### Magnesium vacancies: maximum gap near the Fermi level and maximum atomic spin moment

We compute the maximum gap near the Fermi level and maximum atomic spin moment of 7 magnesium vacancies with PBE0, using VASP, and collect the results in the table. We take the crystal structures as relaxed with PBEsol and do not relax them again.

```
crystal      crystal structure                                                                  defect  max. gap near the Fermi level (eV)  max. spin moment of an atom (μB)
MgZn2CdO4                 P3m1                                            Mg vacancy, cell of 31 atoms                                 1.2                              0.41
Mg2SiSnN4                  I-4                              Mg vacancy (site 1 of 2), cell of 31 atoms                                 1.4                              0.35
MgSiN2                   I-42d                                            Mg vacancy, cell of 31 atoms                                 2.4                              0.34
Mg3CdTe3Se                Pmm2                             Mg vacancy (next to 4 Te), cell of 31 atoms                                 1.8                              0.32
Cs2Mg2I3Br3              P-6m2                                            Mg vacancy, cell of 29 atoms                                 4.1                              0.31
Mg5CdO6                   C2/m                              Mg vacancy (site 2 of 3), cell of 23 atoms                                 3.8                              0.24
MgZnO2                    R-3m  Mg vacancy, +2.4% biaxial strain in the (0001) plane, cell of 27 atoms                                 3.8                              0.20
```

A larger maximum gap near the Fermi level tends to go with a smaller maximum atomic spin moment in this set. The Mg vacancy in Cs2Mg2I3Br3 and the Mg vacancy in MgZnO2 run against this tendency: the Mg vacancy in Cs2Mg2I3Br3 has the larger maximum gap near the Fermi level of the two (4.1 eV against 3.8 eV), yet its maximum atomic spin moment, 0.31 μB, is larger than that of the Mg vacancy in MgZnO2, 0.20 μB. The maximum gap near the Fermi level ranges from 1.2 eV for the Mg vacancy in MgZn2CdO4 to 4.1 eV for the Mg vacancy in Cs2Mg2I3Br3.